# C-axis Drude plasma energy, minimum optical phonon frequency, shear modulus and Debye temperature for a set of crystals that contain rhenium

The table below lists the c-axis Drude plasma energy, minimum optical phonon frequency, shear modulus and Debye temperature of 6 crystals that contain rhenium, as calculated with PBEsol in VASP.

| crystal | structure | c-axis Drude plasma energy (eV) | min. optical phonon at Γ (cm⁻¹) | shear modulus (GPa) | elastic Debye temperature (K) |
|---|---|---|---|---|---|
| TiTaRe2 | P4mm | 5.498 | 114.1 | 112.11 | 352.10 |
| ReB2 | P6_3/mmc | 8.404 | 152.2 | 286.20 | 747.11 |
| Ta2Re3 | R-3m | 6.489 | 138.6 | 150.81 | 369.38 |
| NiPt2Re | P4/mmm | 6.205 | 96.9 | 108.84 | 332.60 |
| Pt3Re | I4/mmm | 4.131 | 119.5 | 155.93 | 363.15 |
| NbRe2 | CdI2 type | 8.223 | 105.9 | 131.09 | 375.28 |

ReB2 stands at the upper end of the range, with a c-axis Drude plasma energy of 8.404 eV, and Pt3Re at the lower end, with 4.131 eV. In general, the Debye temperature increases with the c-axis Drude plasma energy, although the correspondence is not strict. One departure concerns NiPt2Re and Pt3Re. With a c-axis Drude plasma energy of 6.205 eV, NiPt2Re exceeds Pt3Re (4.131 eV), while its Debye temperature, at 332.60 K, is lower than that of Pt3Re, at 363.15 K.